PBE calculations in VASP 6.6.1 give the net spin moment per atom, density and mean nearest-neighbour distance of the 10 crystals of space group P-1 that contain oxygen listed here.

| crystal | net moment per atom (μB) | density (g/cm³) | mean nearest-neighbour distance (Å) |
|---|---|---|---|
| TaNbMo2O8 | 0.491 | 7.5 | 2.0327 |
| Hf2TiNbO8 | 0.081 | 7.2 | 2.0274 |
| Li2NiW2O8 | 0.154 | 6.9 | 1.8926 |
| MnCuO2 | 0.000 | 5.3 | 1.8680 |
| LiMnO2 | 0.000 | 4.1 | 1.9574 |
| V2HgP4O14 | 0.113 | 4.0 | 1.6213 |
| V2CdP4O14 | 0.191 | 3.6 | 1.6107 |
| V2ZnP4O14 | 0.191 | 3.4 | 1.6000 |
| CaV4CuO12 | 0.056 | 3.3 | 1.7635 |
| NiPdH4S2O10 | 0.111 | 3.3 | 1.3819 |

Of all entries, TaNbMo2O8 has the largest mean nearest-neighbour distance (2.0327 Å) and NiPdH4S2O10 the smallest (1.3819 Å). A higher density tends to go with a larger mean nearest-neighbour distance. One exception is V2CdP4O14. Its density is higher than that of CaV4CuO12, 3.6 g/cm³ against 3.3 g/cm³, but its mean nearest-neighbour distance is smaller, 1.6107 Å against 1.7635 Å.

Calculated with PBE, volumes are usually a little larger than measured and densities a little smaller.